The elastic constant C33, longitudinal speed of sound and shear modulus in this table rest on calculations with PBEsol in VASP 6.6.1 and cover 9 crystals that contain sodium. These calculations say nothing about whether every crystal listed here can be made, and some are known only on paper.

```
crystal,structure,C33 (GPa),longitudinal speed of sound (km/s),shear modulus (GPa)
NaLiS,P6_3/mmc,32.58,5.7,23.4
NaLi2LaP2,P-3m1,83.37,5.7,44.9
NaSbS2,R-3m,64.63,4.7,27.8
NaInF4,R-3m,80.53,4.6,26.9
NaMgSb,P4/nmm,53.28,3.8,16.3
NaSbTeSe,R3m,46.09,3.4,19.5
Na2Pt,P6_3/mmc,57.78,2.7,10.6
CsNaI2O8,R-3m,33.31,2.4,6.2
Na2Tl,P6/mmm,52.19,2.3,7.1
```

The longitudinal speed of sound and the shear modulus mostly rise together: a higher longitudinal speed of sound usually comes with a higher shear modulus. Compared with NaSbS2, NaLiS has a higher longitudinal speed of sound (5.7 km/s against 4.7 km/s) and still a shear modulus that is lower (23.4 GPa against 27.8 GPa).